Crystals of four elements: band gap, volume per atom and density

For 9 crystals of four elements we computed the band gap, volume per atom and density at the PBEsol+D3(BJ) level in GPAW. The results are given in the following table. The mean atomic mass in the table comes straight from the formula, not from the calculations.

```
crystal             band gap (eV)  mean atomic mass (u)  volume per atom (Å³)  density (g/cm³)
GaInSbAs (R3m)                0.0                 95.31                 27.45              5.8
In2CdSnAs4 (I-42m)            0.0                 95.06                 27.14              5.8
SrCaAsCl (Pmmm)               0.0                 59.52                 26.31              3.8
AlGaSbAs (P3m1)               0.4                 73.35                 24.97              4.9
Al2In2SbP3 (Amm2)             0.7                 62.29                 24.10              4.3
CdCu2SnSe4 (I-42m)            0.0                 84.26                 23.26              6.0
Cu2ZnSnSe4 (I-4)              0.0                 78.38                 22.00              5.9
AlGa3AsP3 (Cm)                1.4                 50.50                 20.65              4.1
Mg3Zn3Se4O2 (R32)             0.0                 51.41                 18.75              4.6
```

There is a tendency for a higher mean atomic mass to come with a larger volume per atom, with some exceptions. One exception is CdCu2SnSe4 compared with SrCaAsCl: CdCu2SnSe4 has the higher mean atomic mass of the two (84.26 u against 59.52 u), yet its volume per atom is smaller (23.26 Å³ against 26.31 Å³).

Calculations of this kind do not show whether all of these crystals can be made, and some of them exist only on paper.